## In-plane Young's modulus and mean nearest-neighbour distance across a set of single layers that contain selenium

This table covers 10 single layers that contain selenium. For each crystal it gives in-plane Young's modulus and mean nearest-neighbour distance. The values come from r2SCAN calculations run in VASP 6.6.1.

| crystal | in-plane Young's modulus (N/m) | mean nearest-neighbour distance (Å) |
|---|---|---|
| GaSe | 78.3 | 2.452 |
| VSe2 | 20.1 | 2.498 |
| NbAsSe4 | 45.4 | 2.500 |
| TaAsSe4 | 46.5 | 2.511 |
| GaTlSeS | 56.5 | 2.527 |
| WSe2 | 123.7 | 2.536 |
| MoTeSe | 95.7 | 2.604 |
| TiTeSe | 65.4 | 2.624 |
| ScSbTe2Se | 68.2 | 2.898 |
| Cs2Se | 8.0 | 3.536 |

The mean nearest-neighbour distance does not follow the in-plane Young's modulus in any clear way here. Of all crystals in the table, WSe2 has the highest in-plane Young's modulus, with 123.7 N/m. Cs2Se has the lowest, with 8.0 N/m.